For each of 13 point defects in crystals that contain tellurium, the outward shift of the neighbours, maximum shift of a host atom, maximum gap near the Fermi level and defect formation energy were calculated using PBE+D3(BJ) as implemented in the unnamed plane-wave code, and the results are collected in the following table.

```
crystal,crystal structure,defect,mean outward shift of neighbours (Å),max. shift of a host atom (Å),max. gap near the Fermi level (eV),defect formation energy (eV)
In4TeSe2S,P3m1,"Se-on-S antisite (site 1 of 2), cell of 48 atoms",0.1,0.1,0.21,0.155
In2TeSe,Cm,"Te vacancy (site 2 of 4), cell of 31 atoms",0.0,0.9,0.51,1.420
In8TeSe6S,Cm,"Se vacancy (site 2 of 6), cell of 31 atoms",-0.3,0.3,0.30,2.402
Bi4Te3Se3,Pm,"Bi vacancy (site 6 of 8), cell of 39 atoms",-0.2,1.8,0.30,2.207
Mo2Te2SeS,P3m1,"Te-on-S antisite, cell of 24 atoms",0.1,0.1,0.42,1.081
Sb2Te2S,R3m,"Sb vacancy (3-fold site), cell of 34 atoms",0.2,0.3,0.56,1.681
As2Te3,C2/m,"Te vacancy (site 1 of 3), cell of 29 atoms",0.1,0.1,0.26,1.678
Ga4TeSe3,P3m1,"Se vacancy (site 3 of 3), cell of 31 atoms",-0.2,0.2,0.23,3.081
GaIn3TeSe3,P3m1,"In-on-Ga antisite, cell of 32 atoms",0.1,0.2,0.35,0.195
Ga3InTeSe3,P3m1,"Te-on-In antisite, −0.75% biaxial strain in the (0001) plane, cell of 32 atoms",0.2,1.1,0.28,2.150
Mo3TeSeS4,Cm,"Se-on-S antisite (site 2 of 4), cell of 27 atoms",0.0,0.0,0.68,0.498
Sb4Te3S3,P1,"S-on-Sb antisite (next to 2 S and 4 Te), cell of 40 atoms",0.0,0.4,0.37,1.088
Al2TeSe,R3m,"Al vacancy (next to 1 Al and 3 Te), cell of 51 atoms",-0.7,1.2,1.20,1.899
```

The maximum gap near the Fermi level and the defect formation energy do not appear to be correlated in any obvious way for these crystals. The Al vacancy in Al2TeSe shows the largest maximum gap near the Fermi level of all entries, 1.20 eV. At the other end of the range lies the Se-on-S antisite in In4TeSe2S, with 0.21 eV.